## A comparison of density of states near the Fermi level, work function and net spin moment per atom across films with (100) faces

The density of states near the Fermi level, work function and net spin moment per atom shown below were computed for 9 films with (100) faces using PBEsol in GPAW.

```
crystal,crystal structure,film,DOS within 0.2 eV of the Fermi level (states/eV per atom),work function (eV),net moment per atom (μB)
LuTi2Ge2Sb(100),–,"7 Å, Lu at the surface",0.842,3.36,0.1
CaMnSn(100),P4/nmm,11.1 Å,0.834,3.50,1.2
MnGaFeBi(100),Pmn2_1,8.2 Å,0.663,4.32,1.3
FeNi(100),Pmmn,5.0 Å,1.214,4.35,1.8
FeCoPt(100),Imm2,6.6 Å,1.059,4.57,1.7
Fe5Ni2(100),C2/m,4.1 Å,1.201,4.76,2.1
Ru3W3S2O10(100),–,"10 Å, S at the surface",0.380,4.88,0.1
Ni3AuPd2(100),–,"13 Å, Au at the surface",1.438,5.34,0.5
VO2(100),rutile,6.8 Å,0.422,5.71,0.3
```

The work function does not follow the net spin moment per atom in any recognizable way across these crystals. At one end of the range stands VO2(100), with a work function of 5.71 eV, and at the other LuTi2Ge2Sb(100), with 3.36 eV.